Calculated electron affinity, minimum direct gap and ionisation energy of films that contain oxygen

This table contains calculated electron affinity, minimum direct gap and ionisation energy for 6 films that contain oxygen. Method: vdW-DF-C09. Program: SIESTA. The crystal structures were relaxed beforehand with HSE06.

```
crystal,crystal structure,film,electron affinity (eV),minimum direct gap (eV),ionisation energy (eV)
CaWO4(101),I4_1/a,4.7 Å,1.9,5.140,6.968
La2MgHfO6(11-20),R-3,8.6 Å,1.9,3.763,5.662
TiO2(110),Pbcn,7.0 Å,4.5,3.058,7.411
ZnGeO3(100),Pnma,7.6 Å,4.9,1.600,6.495
Ba4P2O(110),Cmce,9.7 Å,0.5,1.328,1.738
Ca2PtO4(100),Pbam,11.4 Å,3.4,0.693,3.967
```

Crystals with a higher ionisation energy tend to have a larger minimum direct gap. The tendency does not hold in every case. Compare TiO2(110) and CaWO4(101): the former has the higher ionisation energy (7.411 eV against 6.968 eV), but its minimum direct gap is smaller (3.058 eV against 5.140 eV). Ba4P2O(110) has the lowest ionisation energy in the table, at 1.738 eV. The highest ionisation energy, 7.411 eV, is found for TiO2(110).